# Formation energy and density of crystals that contain mercury

For this exercise I calculated the formation energy and density of 13 crystals that contain mercury with TM, running VASP 6.6.1, and collected the results in the table below. Only the mean atomic mass is not a calculated result here. The formula determines it.

| crystal | structure | formation energy (eV/atom) | mean atomic mass (u) | density (g/cm³) |
|---|---|---|---|---|
| Hg3PbTe4 | Pm-3m | −0.085 | 165 | 9.476 |
| ZnHg3Te4 | P-43m | −0.130 | 147 | 7.432 |
| Hg4TeSe3 | Cmmm | −0.061 | 146 | 9.995 |
| HgPbSe2 | P-4m2 | −0.159 | 141 | 6.935 |
| Cd5HgTe4Se2 | P3m1 | −0.335 | 119 | 6.107 |
| HgCdSe2 | P-4m2 | −0.315 | 118 | 6.764 |
| HgS | wurtzite | −0.116 | 116 | 7.439 |
| Zn3HgTe4 | P-43m | −0.268 | 113 | 6.378 |
| ZnHgSe2 | P-4m2 | −0.349 | 106 | 6.864 |
| AlCuHg2Se4 | I-4 | −0.333 | 101 | 6.740 |
| MgHgSe2 | P-4m2 | −0.674 | 96 | 5.773 |
| Ag2HgSnSe2S2 | Cm | −0.169 | 95 | 6.066 |
| AlCdCuHgSe4 | I-4 | −0.429 | 90 | 6.038 |

On the whole, density rises with formation energy in this table, though not in every case. Among the exceptions I count Ag2HgSnSe2S2 and ZnHgSe2. Here the crystal with the higher formation energy, Ag2HgSnSe2S2 (−0.169 eV/atom against −0.349 eV/atom), has the lower density (6.066 g/cm³ against 6.864 g/cm³). The formation energy ranges from −0.674 eV/atom for MgHgSe2 up to −0.061 eV/atom for Hg4TeSe3.

Calculations of this kind do not tell us whether all of these crystals can be made, and some of them exist only on paper.